Values of band gaps were calculated for 8 crystals of space group C2 using r2SCAN+rVV10 in VASP and are tabulated here. The calculations use geometries relaxed earlier with PBE+D3(BJ). Mean atomic masses are taken from the chemical formulas, not from the calculations.

\begin{tabular}{lrr}
\hline
crystal & band gap (eV) & mean atomic mass (u) \\
\hline
NbIBrO & 1.07 & 78.93 \\
AlPTe2S2 & 0.70 & 62.88 \\
Nb2BiSbCl16 & 1.71 & 54.19 \\
InB5Sb3N3 & 0.56 & 48.01 \\
GaB5Sb3N3 & 0.56 & 44.26 \\
AlB5Sb3N3 & 0.61 & 40.69 \\
SeS11 & 1.83 & 35.97 \\
AlB5P3N3 & 1.39 & 18.00 \\
\hline
\end{tabular}

Knowing the band gap of a crystal here says little about its mean atomic mass. Of the crystals listed, 4 contain boron. Their mean band gap is 0.78 eV, while the others average 1.33 eV.